This exercise uses calculated data for 12 crystals of space group P3m1. The table gives elastic constant C13 and elastic constant C11, obtained with MACE-MPA-0 in MACE.

```
crystal,C13 (GPa),C11 (GPa)
CaBeSeS,29.2,49
AlIn5PN5,79.9,158
Zn3HgSe2S2,35.0,90
TiNbMo2N4,219.5,625
ZrHfCN,103.8,467
ScInO3,78.5,245
VFe2N3,58.0,171
Y3Sc2AlN6,90.4,345
In6Sb2P3N,41.5,76
ZrSi5SnC5,55.3,266
Ta4NbMoC2N4,199.0,565
FeNi2Rh,109.8,299
```

The elastic constant C13 and the elastic constant C11 go roughly hand in hand here. A higher elastic constant C13 generally comes with a higher elastic constant C11. An example against the trend is AlIn5PN5 compared with ZrSi5SnC5. With 79.9 GPa against 55.3 GPa, AlIn5PN5 has the higher elastic constant C13. Its elastic constant C11, however, is lower: 158 GPa against 266 GPa. The highest elastic constant C13 in the table belongs to TiNbMo2N4, at 219.5 GPa. The lowest belongs to CaBeSeS, at 29.2 GPa.